**Computed effective electron mass and minimum direct gap: crystals that contain sulfur**

Each row of the table below is one of 11 crystals that contain sulfur. The columns give the effective electron mass and minimum direct gap, which we calculated with SCAN in VASP.

```
crystal            electron mass (mₑ)  minimum direct gap (eV)
Ca4Te3S (Pm-3m)                  0.37                      2.1
Sr2SO5 (C2/m)                    0.52                      3.5
TlReS4 (I4_1/amd)                0.67                      1.2
ZnS (wurtzite)                   0.20                      2.8
RbBiS2 (R-3m)                    0.25                      1.9
AgReS4 (I4_1/amd)                2.61                      1.4
Ba3SeS2 (P-6m2)                  0.64                      2.6
MgS (wurtzite)                   0.28                      4.2
Cd4TeSe2S (Pm)                   0.09                      0.6
Sc2CdS4 (I-4)                    1.38                      3.1
Pb2SeSO6 (Pm)                    0.58                      3.4
```

The largest effective electron mass in the table belonged to AgReS4, with 2.61 mₑ, and the smallest to Cd4TeSe2S, with 0.09 mₑ. In this set of crystals, the minimum direct gap told us little about the effective electron mass. We saw no clear pattern between them.